**Crystals of space group P4/mmm that contain aluminium: shear modulus, elastic constant C11 and lattice parameter a**

Below are 12 crystals of space group P4/mmm that contain aluminium with their shear modulus, elastic constant C11 and lattice parameter a. All values come from r2SCAN calculations run in VASP 6.6.1.

```
crystal    shear modulus (GPa)  C11 (GPa)   a (Å)
TiNbAl2                  74.43        274  2.8215
Al4GaCo5                130.05        333  2.8266
MgAl                     37.41        112  2.9692
HfAl                     70.35        200  2.9895
Al4GaIr5                106.14        353  3.0009
ZrAl                     60.82        171  3.0386
ScAlN2                  183.83        502  3.0493
Sc3AlN4                 170.56        449  3.1377
ZrAlC2                  108.10        359  3.2446
TaAlPb2O6               118.00        377  3.9526
Ba2TaAlO6               117.47        342  4.0069
MnAl2                    71.37        221  4.2844
```

Crystals with a higher elastic constant C11 mostly have a higher shear modulus as well. ZrAlC2 goes against this tendency. Its elastic constant C11 is higher than that of Al4GaCo5 (359 GPa against 333 GPa), yet its shear modulus is lower (108.10 GPa against 130.05 GPa). ScAlN2 has the highest shear modulus, at 183.83 GPa. MgAl has the lowest, at 37.41 GPa.